Germanium-doped crystals: substitution energy, change in volume per atom and distance to the site's neighbours

For 12 germanium-doped crystals, the substitution energy, change in volume per atom and distance to the site's neighbours were computed with SevenNet-0, using SevenNet. The results are given in the table.

\begin{tabular}{lrrrrr}
\hline
crystal & crystal structure & defect & substitution energy (eV) & change in volume (\%) & mean distance to neighbours (Å) \\
\hline
In2CuS4 & spinel & Ge-doped, cell of 28 atoms & 0.37 & -1.733 & 2.461 \\
Zr2InC & P6\_3/mmc & Ge-doped, cell of 32 atoms & -0.15 & -0.983 & 3.242 \\
InAs & wurtzite & Ge-doped, cell of 36 atoms & 0.54 & -0.808 & 2.553 \\
Al4CuRu & R-3m & Ge-doped, cell of 24 atoms & 0.28 & 0.064 & 2.525 \\
YGaO3 & Pnma & Ge-doped, cell of 40 atoms & 1.33 & 0.201 & 1.951 \\
AlPd & P2\_13 & Ge-doped, cell of 32 atoms & 0.92 & 0.356 & 2.648 \\
GaIn2As2P & P3m1 & Ge-doped, cell of 24 atoms & 0.68 & 0.504 & 2.538 \\
NiSi2 & fluorite & Ge-doped, cell of 24 atoms & 0.27 & 1.005 & 2.387 \\
Si2PbC3 & Imm2 & Ge-doped, cell of 30 atoms & 1.23 & 1.076 & 1.991 \\
AlB2 & P6/mmm & Ge-doped, cell of 24 atoms & 2.58 & 1.101 & 2.421 \\
ZrHfSi2O8 & I-4m2 & Ge-doped, cell of 36 atoms & 3.76 & 1.345 & 1.742 \\
Na2CdSiO4 & C222\_1 & Ge-doped, cell of 32 atoms & 3.33 & 1.551 & 1.782 \\
\hline
\end{tabular}

Of all the crystals listed, Ge-doped Zr2InC has the largest distance to the site's neighbours, at 3.242 Å. The smallest value belongs to Ge-doped ZrHfSi2O8, at 1.742 Å. The change in volume per atom and the distance to the site's neighbours tend to move in opposite directions here: a larger change in volume per atom usually comes with a smaller distance to the site's neighbours. Ge-doped AlPd and Ge-doped In2CuS4 go against this trend. Ge-doped AlPd has the larger change in volume per atom of the two (0.356 % against -1.733 %), yet its distance to the site's neighbours (2.648 Å) is larger than that of Ge-doped In2CuS4 (2.461 Å). The 3 crystals that contain oxygen have a mean distance to the site's neighbours of 1.825 Å, compared with 2.530 Å for the others.

For the defects, two points apply: they are neutral, and their energies are for atoms exchanged with the pure elements.